For 14 crystals of space group Cmm2 that contain oxygen, net spin moments per atom were calculated with PBE, using SIESTA 5.4.2. The table gives the results. Structures come from an earlier relaxation with PBEsol. The mean atomic mass is not a calculated result. It follows from the formula.

```
crystal    net moment per atom (μB)  mean atomic mass (u)
HfTi2NbO8                      0.08                  41.3
Hf2VRuO8                       0.08                  53.1
Hf2TiNbO8                      0.08                  52.1
HfTi2TaO8                      0.08                  48.6
Hf2TiVO8                       0.08                  48.6
Hf2NbVO8                       0.17                  52.4
Nb2VWO8                        0.20                  45.7
Nb2VMoO8                       0.21                  38.4
NbV2WO8                        0.23                  42.2
TiNb2VO8                       0.24                  34.4
TiNbV2O8                       0.25                  30.9
Hf2VMoO8                       0.25                  52.7
TaNb2VO8                       0.27                  45.5
Hf2NbFeO8                      0.42                  52.8
```

Of the crystals listed, 6 contain titanium. For them the net spin moment per atom averages 0.14 μB. The remaining crystals average 0.23 μB. In this table, net spin moment per atom and mean atomic mass show no clear relation.